### Distance to the site's neighbours and density of states near the Fermi level of point defects in crystals that contain tantalum

Each row gives distance to the site's neighbours and density of states near the Fermi level for one of 10 point defects in crystals that contain tantalum. The numbers were calculated with r2SCAN, using VASP.

| crystal | crystal structure | defect | mean distance to neighbours (Å) | DOS within 0.4 eV of the Fermi level (states/eV per atom) |
|---|---|---|---|---|
| TaCo2Rh | P4/mmm | 12.5% Ni | 2.5815 | 0.77 |
| Zr3Ta3Al2C4 | P-3m1 | 8.33% N | 2.2578 | 0.31 |
| TaNb4N5 | Amm2 | 10% Cl | 2.3725 | 0.23 |
| TaMoSe4 | – | 25% Bi, sheet | 2.8340 | 0.33 |
| Ta3Nb5N8 | P3m1 | 12.5% C | 2.2233 | 0.21 |
| ZrTa3C4 | C2/m | 16.7% W | 2.2424 | 0.31 |
| TiTa3W2N6 | P3m1 | 16.7% P | 2.4202 | 0.30 |
| TaWSi2C4 | P3m1 | P-doped, cell of 32 atoms | 2.2910 | 0.29 |
| TiTaAl2 | Cmmm | Hf-doped, cell of 36 atoms | 2.8810 | 0.57 |
| TaSiC2 | P6_3mc | Al-doped, cell of 32 atoms | 2.0308 | 0.29 |

- Of all entries, Hf-doped TiTaAl2 has the largest distance to the site's neighbours, 2.8810 Å. Al-doped TaSiC2 has the smallest one, 2.0308 Å.
- A higher density of states near the Fermi level mostly goes with a larger distance to the site's neighbours here.
- ZrTa3C4 with 16.7% W and TaNb4N5 with 10% Cl go against this tendency. ZrTa3C4 with 16.7% W has the higher density of states near the Fermi level (0.31 states/eV per atom against 0.23 states/eV per atom), but its distance to the site's neighbours is smaller (2.2424 Å against 2.3725 Å).
- The 4 crystals that contain carbon have a mean distance to the site's neighbours of 2.2055 Å. The others average 2.5521 Å.